Crystals that contain potassium and their calculated band gaps

Calculations with RPBE in SIESTA give the band gaps for the 6 crystals that contain potassium in the table below. We include the mean atomic mass for reference. It comes from the chemical formula, not from the calculations. With RPBE, calculated band gaps usually come out smaller than the measured values.

| crystal | structure | mean atomic mass (u) | band gap (eV) |
|---|---|---|---|
| KBa3 | P6_3/mmc | 112.8 | 0.00 |
| KNaAu2 | P4/mmm | 114.0 | 0.00 |
| K2SnBr6 | Fm-3m | 75.1 | 1.18 |
| KTaO3 | cubic perovskite | 53.6 | 2.03 |
| KHf2BiO6 | Pmm2 | 70.1 | 2.91 |
| KScO2 | R-3m | 29.0 | 3.69 |

Splitting the table in two, we find a mean band gap of 2.88 eV for the 3 crystals that contain oxygen and of 0.39 eV for the rest. The mean atomic mass and the band gap tend to move in opposite directions: crystals with a higher mean atomic mass usually have a smaller band gap. KHf2BiO6 and KTaO3 go against the tendency. Although the mean atomic mass of KHf2BiO6 is higher (70.1 u versus 53.6 u), its band gap is larger than that of KTaO3 (2.91 eV versus 2.03 eV).